### Volume per atom and density of states near the Fermi level in crystals of three elements

This table holds volume per atom and density of states near the Fermi level of 11 crystals of three elements. Each value is a PBEsol result from VASP 6.6.1.

| crystal | structure | volume per atom (Å³) | DOS within 0.2 eV of the Fermi level (states/eV per atom) |
|---|---|---|---|
| Hf2Si3Ge5 | I-4m2 | 23.71 | 0.4 |
| ZrVSi2 | Pmn2_1 | 15.06 | 0.7 |
| Ru4GeC3 | R3m | 12.36 | 0.6 |
| Ti4Si3C | Fmmm | 13.42 | 0.6 |
| V6InSn | Pm-3 | 14.74 | 1.8 |
| Mn2Au3Rh3 | P-4m2 | 14.69 | 1.0 |
| HoPtBi | half-Heusler | 24.57 | 2.1 |
| TaNbMo2 | Cmm2 | 16.37 | 0.6 |
| NbWMo5 | Fmm2 | 15.67 | 0.5 |
| Cd4As2S | P3m1 | 28.61 | 0.1 |
| TaMoO4 | Cmmm | 11.31 | 0.5 |

2.1 states/eV per atom for HoPtBi is the highest density of states near the Fermi level listed. The lowest is 0.1 states/eV per atom, for Cd4As2S. Across these crystals, volume per atom does not follow density of states near the Fermi level in any clear way.